For 10 crystals of space group C2/m, the maximum atomic spin moment, mean nearest-neighbour distance and formation energy were calculated with PBEsol in SIESTA. The results are given in the following table.

```
crystal     max. spin moment of an atom (μB)  mean nearest-neighbour distance (Å)  formation energy (eV/atom)
MnBiS2Cl                               4.550                               2.5542                     -0.6928
Mn2CrSe3                               4.123                               2.5993                     -0.3623
Mn3Co3S2O4                             2.789                               2.0543                     -0.7895
Na2HfCoO4                              2.551                               2.1560                     -2.2163
Co3Ni2                                 1.648                               2.4263                      0.0021
Co4Ni                                  1.604                               2.4372                      0.0104
Ni2CuO3                                1.226                               2.0024                     -0.6738
HfV3O8                                 1.023                               1.9223                     -2.8441
Ni2PdPt                                0.789                               2.5871                      0.0103
Co2NiSn2S2                             0.229                               2.3054                     -0.4169
```

A tendency is apparent: where the formation energy is higher, the mean nearest-neighbour distance is usually larger as well. This does not hold for Co4Ni and Mn2CrSe3. The formation energy is 0.0104 eV/atom for Co4Ni and -0.3623 eV/atom for Mn2CrSe3, whereas the mean nearest-neighbour distance is 2.4372 Å for Co4Ni and 2.5993 Å for Mn2CrSe3, so that the mean nearest-neighbour distance of Co4Ni is smaller. The largest mean nearest-neighbour distance in the table belongs to Mn2CrSe3 (2.5993 Å). The smallest belongs to HfV3O8 (1.9223 Å).